This table collects calculated values for 11 point defects in crystals that contain tellurium. The properties shown are density of states near the Fermi level and defect formation energy, and every value comes from r2SCAN calculations in GPAW 26.7.0.

| crystal | crystal structure | defect | DOS within 0.4 eV of the Fermi level (states/eV per atom) | defect formation energy (eV) |
|---|---|---|---|---|
| RhTe2 | Pa-3 | Rh vacancy, cell of 23 atoms | 0.51 | -0.377 |
| GeSb2Te4 | R-3m | Te vacancy (next to 3 Ge and 3 Te), cell of 27 atoms | 0.45 | 0.568 |
| In2GeTe4 | – | Ge vacancy, sheet, cell of 27 atoms | 0.51 | 0.737 |
| GaInTe2 | R-3m | Ga interstitial, cell of 29 atoms | 0.39 | 0.958 |
| Tl5Te3 | I4/mcm | Tl vacancy (6-fold site), cell of 31 atoms | 0.41 | 1.241 |
| Nb3Te4 | P6_3/m | Te vacancy (6-fold site), cell of 27 atoms | 0.40 | 1.903 |
| Bi2TeO2 | I4/mmm | Te-on-Bi antisite, cell of 25 atoms | 0.12 | 2.002 |
| ReMoTe2S2 | Imm2 | Te vacancy (next to 1 Mo and 2 Re), cell of 23 atoms | 0.37 | 2.124 |
| CdSnTeSe | R3m | Se vacancy, cell of 27 atoms | 0.12 | 2.176 |
| TaReTe2S2 | Imm2 | S-on-Re antisite, cell of 24 atoms | 0.36 | 2.236 |
| PtBiTe | P2_13 | Te-on-Pt antisite, cell of 24 atoms | 0.39 | 2.278 |

As a rule, crystals with a higher defect formation energy have a lower density of states near the Fermi level, though the rule does not hold in every case. One exception is given by the Te-on-Pt antisite in PtBiTe and the Te-on-Bi antisite in Bi2TeO2, with values of defect formation energy of 2.278 eV and 2.002 eV and values of density of states near the Fermi level of 0.39 states/eV per atom and 0.12 states/eV per atom. Here the crystal with the higher defect formation energy, the Te-on-Pt antisite in PtBiTe, has the higher density of states near the Fermi level. Of all the crystals in the table, the Te-on-Pt antisite in PtBiTe has the highest defect formation energy, at 2.278 eV, and the Rh vacancy in RhTe2 has the lowest defect formation energy, at -0.377 eV. All defects in this section are neutral. Their energies refer to atoms being exchanged with the pure elements.